**Table of maximum atomic spin moment, degree of spin polarisation near the Fermi level and density of states near the Fermi level: crystals that contain boron**

Below are calculated values of the maximum atomic spin moment, degree of spin polarisation near the Fermi level and density of states near the Fermi level for 16 crystals that contain boron. The method throughout was WC, run in FLEUR. The geometries used here come from an earlier relaxation with PBEsol. The mean atomic mass is not a calculated result. It follows directly from the formula.

| crystal | structure | max. spin moment of an atom (μB) | mean atomic mass (u) | degree of spin polarisation (%) | DOS within 0.2 eV of the Fermi level (states/eV per atom) |
|---|---|---|---|---|---|
| MnCrB8 | P2/m | 0.55 | 19.3 | 33 | 0.21 |
| TiCrB3 | Cmcm | 1.03 | 26.5 | 40 | 0.48 |
| Mn2AlB2 | Cmmm | 0.36 | 31.7 | 21 | 0.52 |
| MnWB8 | P2/m | 0.61 | 32.5 | 16 | 0.15 |
| MnB | Cmcm | 1.64 | 32.9 | 21 | 0.66 |
| FeB | Pnma | 1.17 | 33.3 | 77 | 0.78 |
| Fe2CoNiB4 | Pm | 0.68 | 34.1 | 54 | 0.49 |
| Fe2MoB4 | Immm | 0.70 | 35.8 | 61 | 0.52 |
| MnCr4FeB4 | P4/m | 1.44 | 36.2 | 1 | 0.77 |
| FeNiB | Fmmm | 1.54 | 41.8 | 7 | 0.86 |
| FeNiB | Ima2 | 1.80 | 41.8 | 33 | 0.78 |
| FeMoB2 | Pmc2_1 | 1.36 | 43.4 | 39 | 0.63 |
| GaFe3B | Pm-3m | 1.42 | 49.6 | 67 | 0.77 |
| Fe2CoPtB4 | Pm | 1.04 | 51.1 | 48 | 0.51 |
| CoPdB | Fmmm | 0.96 | 58.7 | 45 | 0.85 |
| CoPtB | Fmmm | 1.07 | 88.3 | 52 | 0.97 |

- By and large, the density of states near the Fermi level rises with the mean atomic mass. Crystals whose mean atomic mass is higher tend to have a density of states near the Fermi level that is higher.
- It does not hold for Fe2CoPtB4 against FeB: mean atomic mass 51.1 u against 33.3 u, but density of states near the Fermi level 0.51 states/eV per atom against 0.78 states/eV per atom, so the density of states near the Fermi level of Fe2CoPtB4 is lower.
- Although the mean atomic mass of MnWB8 (32.5 u) is close to that of MnB (32.9 u), the density of states near the Fermi level is quite different, 0.15 states/eV per atom for MnWB8 and 0.66 states/eV per atom for MnB.